Isotopically pure lattice thermal conductivity at 300 K and mean nearest-neighbour distance of 16 crystals of space group P-4m2, from PET-OMat-S+D3(BJ) calculations in UPET.

```
crystal     lattice thermal conductivity at 300 K, single isotopes (W/(m K))  mean nearest-neighbour distance (Å)
AlGaIn2Sb4                                                                 9                               2.7153
ZnCdTe2                                                                    6                               2.6940
GaAlSb2                                                                   33                               2.6598
Ga2BiAs                                                                    8                               2.5660
AlInAs2                                                                   20                               2.5121
Al2SbP                                                                    33                               2.4643
Ga2AsP                                                                    36                               2.3934
Zn3CdS4                                                                   13                               2.3600
BeCdSe2                                                                   11                               2.3545
CuInS2                                                                    10                               2.3422
AlBAs2                                                                    79                               2.2167
YInN2                                                                     41                               2.2133
YScN2                                                                     44                               2.1579
AlBP2                                                                    101                               2.1050
YGaN2                                                                     24                               2.0734
AlBN2                                                                    108                               1.6926
```

Of all entries, AlBN2 has the highest isotopically pure lattice thermal conductivity at 300 K and ZnCdTe2 the lowest isotopically pure lattice thermal conductivity at 300 K, with 108 W/(m K) and 6 W/(m K). On the whole, the larger the mean nearest-neighbour distance, the lower the isotopically pure lattice thermal conductivity at 300 K. For GaAlSb2 the mean nearest-neighbour distance is larger than for CuInS2 (2.6598 Å, 2.3422 Å), but the isotopically pure lattice thermal conductivity at 300 K is higher (33 W/(m K), 10 W/(m K)). The mean nearest-neighbour distance of AlBP2 (2.1050 Å) is close to that of YGaN2 (2.0734 Å), while their isotopically pure lattice thermal conductivity at 300 K differs clearly, 101 W/(m K) against 24 W/(m K).